This table covers 8 point defects in crystals that contain iridium. For each crystal it gives the substitution energy and distance to the site's neighbours. The values come from calculations with PET-OMat-S in UPET.

| crystal | crystal structure | defect | substitution energy (eV) | mean distance to neighbours (Å) |
|---|---|---|---|---|
| TaCo4Ir | F-43m | Zn-doped, cell of 24 atoms | 0.1 | 2.4060 |
| Pt3IrSi4 | Pm | Mn-doped, cell of 32 atoms | 0.8 | 2.5959 |
| Mn2IrGe | F-43m | Sn-doped, cell of 32 atoms | 0.8 | 2.6565 |
| AlIr | P3m1 | Cd-doped, −3% biaxial strain in the (0001) plane, cell of 32 atoms | 2.3 | 2.7565 |
| Ir | fcc | Pt-doped, cell of 27 atoms | 0.2 | 2.7635 |
| BaIn9Ir2 | P6/mmm | Ru-doped, cell of 24 atoms | 0.3 | 2.8087 |
| SrIr2 | cubic Laves | Ag-doped, cell of 24 atoms | 0.0 | 2.8632 |
| Nb3Ir | Pm-3n | W-doped, cell of 32 atoms | 0.5 | 2.9895 |

The distance to the site's neighbours does not tell us much about the substitution energy here.

Defects are treated as neutral. The reference for exchanged atoms is the pure elements.